Crystals that contain barium: shear modulus, Debye temperature, mean nearest-neighbour distance and bulk modulus

The table below lists the shear modulus, Debye temperature, mean nearest-neighbour distance and bulk modulus of 11 crystals that contain barium, all calculated with SevenNet-0 in SevenNet 0.13.0.

\begin{tabular}{lrrrr}
\hline
crystal & shear modulus (GPa) & elastic Debye temperature (K) & mean nearest-neighbour distance (Å) & bulk modulus (GPa) \\
\hline
BaPbF6 (R-3m) & 12.3 & 192.87 & 2.20 & 44.57 \\
BaHfO2 (R3m) & 21.1 & 212.64 & 2.18 & 78.85 \\
BaPbO3 (Imma) & 29.2 & 253.19 & 2.31 & 92.73 \\
Ba3Mg2HgB3O9F3 (R3) & 18.9 & 271.85 & 1.77 & 70.26 \\
Ba2NbO4 (I4/mmm) & 39.7 & 331.15 & 2.25 & 82.93 \\
Ba3Sn2O7 (I4/mmm) & 56.7 & 386.39 & 2.27 & 106.09 \\
Ba2CaNb4PbO12 (I4/mmm) & 59.3 & 420.88 & 2.22 & 168.88 \\
Ba2TiPbO6 (Fm-3m) & 69.2 & 421.92 & 2.21 & 112.52 \\
Ba2RuSnO6 (P4/mmm) & 68.9 & 432.81 & 2.22 & 137.57 \\
BaCaHf2O6 (Pmm2) & 75.2 & 438.73 & 2.17 & 145.82 \\
BaSrHfTiO6 (Pmm2) & 81.4 & 484.33 & 2.13 & 135.45 \\
\hline
\end{tabular}

The mean nearest-neighbour distance and the Debye temperature do not appear to be related in any obvious way here. BaPbF6 (mean nearest-neighbour distance 2.20 Å) and Ba2CaNb4PbO12 (mean nearest-neighbour distance 2.22 Å) are nearly identical in mean nearest-neighbour distance but not in Debye temperature, which is 192.87 K and 420.88 K respectively. The mean nearest-neighbour distance ranges from 1.77 Å for Ba3Mg2HgB3O9F3 up to 2.31 Å for BaPbO3.

Whether each of these crystals can be made is not something this type of calculation can show, and some of them exist only on paper.